Using VASP at the optB86b-vdW level, we obtained the band gaps of 8 crystals that contain oxygen, as listed below. For the geometries, we relied on an earlier relaxation with PBE. Only the mean atomic mass is derived from the formula, not from the calculations.

| crystal | mean atomic mass (u) | band gap (eV) |
|---|---|---|
| GeO2 (P3_221) | 34.9 | 3.05 |
| BiFeO3 (R3c) | 62.6 | 0.95 |
| SnSe2O6 (Pa-3) | 41.4 | 2.63 |
| ZrGeO4 (I-4m2) | 38.0 | 2.84 |
| SrZrO3 (I4/mcm) | 45.4 | 3.66 |
| BaSrTi2O6 (Pmm2) | 41.7 | 1.80 |
| HfNbPb2O6 (P4/mmm) | 78.2 | 0.00 |
| Sc3InO6 (R-3) | 34.6 | 3.80 |

There is a clear tendency for the mean atomic mass to be lower in crystals whose band gap is larger. Exceptions do occur. SrZrO3 has a larger band gap than SnSe2O6 (3.66 eV against 2.63 eV), yet its mean atomic mass is higher (45.4 u against 41.4 u). Of all entries, Sc3InO6 has the largest band gap (3.80 eV) and HfNbPb2O6 the smallest (0.00 eV).